Calculated band gaps for crystals that contain nitrogen

For 9 crystals that contain nitrogen we calculated the band gaps with PBEsol in FLEUR MaX-R8.1, and the table collects the results. Before any of this, the structures had already been relaxed with PBE. The mean atomic mass is not a calculated result. It follows directly from the formula.

```
crystal    structure  mean atomic mass (u)  band gap (eV)
AlBN2            R3m                 16.45           3.04
Li6Br3N         I4/m                 29.54           2.12
InAlN2      I4_1/amd                 42.45           1.42
SnPN3           Amm2                 38.34           1.23
Y3Sc2InN6         Cm                 46.29           0.60
NbCrN         P4/nmm                 52.97           0.00
Mn3IrN         Pm-3m                 74.21           0.00
GaIn2AsN2       P3m1                 67.05           0.00
TaNb2N3          R32                 68.13           0.00
```

As a rough pattern, crystals with a higher mean atomic mass tend to have a smaller band gap, though not every pair follows it. One pair that breaks the pattern is InAlN2 and SnPN3. The mean atomic mass of InAlN2 is 42.45 u and that of SnPN3 is 38.34 u, yet the band gap of InAlN2, 1.42 eV, is larger than the 1.23 eV of SnPN3.